**Calculated band gap and mean nearest-neighbour distance of crystals that contain tin**

For 11 crystals that contain tin, we calculated the band gap and mean nearest-neighbour distance with PBEsol+D3, using SIESTA. The results are collected in the table below. The column for the mean atomic mass is derived from the formula rather than from the calculations.

| crystal | structure | band gap (eV) | mean nearest-neighbour distance (Å) | mean atomic mass (u) |
|---|---|---|---|---|
| Zn4Ge2SnPbAs8 | C2 | 0.000 | 2.46 | 83.3 |
| CdSnO2 | P4mm | 0.501 | 2.23 | 65.8 |
| CdAg2SnS4 | I-42m | 0.245 | 2.46 | 71.9 |
| SnH5CBr3N2 | Amm2 | 0.607 | 1.62 | 33.6 |
| ZnSnO3 | R32 | 0.975 | 2.04 | 46.4 |
| Ge3Sn3N8 | Pm | 0.475 | 1.91 | 49.0 |
| GeSnTe3S | P1 | 0.000 | 2.50 | 101.0 |
| Rb2GeSnBr6 | P4/mmm | 0.000 | 2.98 | 84.2 |
| SnH5CI3N2 | Amm2 | 0.330 | 1.69 | 45.4 |
| ZnSnO3 | R3c | 1.080 | 2.01 | 46.4 |
| Mg6SiSn2 | Immm | 0.000 | 2.79 | 45.7 |

As a rule, though not without exceptions, the crystals with the larger band gaps show the smaller mean nearest-neighbour distances. An example that departs from the trend is ZnSnO3 (R32). Its band gap of 0.975 eV lies above the 0.330 eV of SnH5CI3N2, yet its mean nearest-neighbour distance is larger: 2.04 Å against 1.69 Å. Averaged over the 3 crystals that contain oxygen, the band gap is 0.852 eV. For the remaining crystals, the average is 0.207 eV.